Crystals of space group R3m: elastic constant C11 and shear modulus

The table below lists the elastic constant C11 and shear modulus of 7 crystals of space group R3m, all calculated with rev-vdW-DF2 in VASP 6.6.1.

```
crystal  C11 (GPa)  shear modulus (GPa)
HgSnS2       39.99                    8
HgPbS2       48.92                    9
In2TeSe      54.22                   13
Ga2TeSe      76.68                   16
Al2TeSe      78.37                   16
ZnSnS2       81.46                   15
WO2         527.98                   63
```

The shear modulus and the elastic constant C11 tend to rise together in this table, although not without exception. Compare Ga2TeSe with ZnSnS2. Although Ga2TeSe has the higher shear modulus of the two (16 GPa and 15 GPa), its elastic constant C11 of 76.68 GPa is lower than the 81.46 GPa of ZnSnS2.

For Al2TeSe 78.37 GPa, Ga2TeSe 76.68 GPa, In2TeSe 54.22 GPa, where a single element moves down its group, the elastic constant C11 falls steadily from one crystal to the next. The elastic constant C11 ranges from 39.99 GPa for HgSnS2 up to 527.98 GPa for WO2.